# Computed minimum direct gaps of crystals of space group Pm

VASP 6.6.1 calculations at the r2SCAN+rVV10 level provide the minimum direct gaps listed here for 18 crystals of space group Pm. rev-vdW-DF2 was used beforehand to relax the crystal structures. The mean atomic mass is not a calculated result but follows from the formula.

| crystal | mean atomic mass (u) | minimum direct gap (eV) |
|---|---|---|
| WMo3O12 | 41.48 | 2.6 |
| Al3B5N8 | 15.44 | 2.6 |
| MgSnO2 | 43.75 | 2.0 |
| CdSnO2 | 65.78 | 1.7 |
| Ge3SnS4 | 58.10 | 1.4 |
| Ge4Se3S | 69.94 | 1.2 |
| GeSnPb2S4 | 91.75 | 1.2 |
| Ge8Se7S | 72.87 | 1.1 |
| W3MoTe4Se4 | 122.81 | 1.0 |
| Mo4Te5SeS2 | 97.07 | 0.9 |
| WMo3Te6Se2 | 116.27 | 0.9 |
| Ge3SnTeSe3 | 87.64 | 0.8 |
| ZrPtSe3S | 92.55 | 0.8 |
| PtSnSe3S | 97.13 | 0.7 |
| W2Mo2Te5S3 | 107.81 | 0.4 |
| AlB5Sb6 | 67.63 | 0.3 |
| GeBiSbTe4 | 130.54 | 0.3 |
| Ge2BiSb3Te8 | 124.31 | 0.3 |

Minimum direct gap and mean atomic mass tend to move in opposite directions here: a higher mean atomic mass mostly comes with a smaller minimum direct gap. Compared with AlB5Sb6, W3MoTe4Se4 has the higher mean atomic mass (122.81 u against 67.63 u), yet its minimum direct gap, at 1.0 eV against 0.3 eV, is larger.